Computed density of states near the Fermi level, Fermi velocity and maximum atomic spin moment of crystals of space group P4/mmm that contain palladium

This table covers 10 crystals of space group P4/mmm that contain palladium. Their density of states near the Fermi level, Fermi velocity and maximum atomic spin moment were obtained from calculations with PBE in CP2K 2026.2.

```
crystal  DOS within 0.2 eV of the Fermi level (states/eV per atom)  mean Fermi velocity (×10⁵ m/s)  max. spin moment of an atom (μB)
NiPd                                                         1.602                            2.80                              0.89
Zn2FePd                                                      0.457                            4.78                              2.60
Fe2CoPd                                                      0.617                            3.69                              2.99
FePd                                                         0.711                            4.44                              3.12
Fe2PdPt                                                      0.673                            4.08                              3.13
Mn2CoPd                                                      0.430                            4.13                              3.72
Mn2PdIr                                                      0.658                            3.32                              4.05
Mn2PdRh                                                      0.521                            3.81                              4.09
Mn2PdPt                                                      0.511                            6.09                              4.27
MnPd                                                         0.398                            6.82                              4.32
```

As the Fermi velocity increases, the density of states near the Fermi level tends to decrease. Take FePd and Fe2CoPd. The Fermi velocity of FePd is higher, 4.44 ×10⁵ m/s against 3.69 ×10⁵ m/s, but its density of states near the Fermi level, 0.711 states/eV per atom, is higher than that of Fe2CoPd, 0.617 states/eV per atom. MnPd shows the highest Fermi velocity in the table (6.82 ×10⁵ m/s), while NiPd shows the lowest Fermi velocity (2.80 ×10⁵ m/s).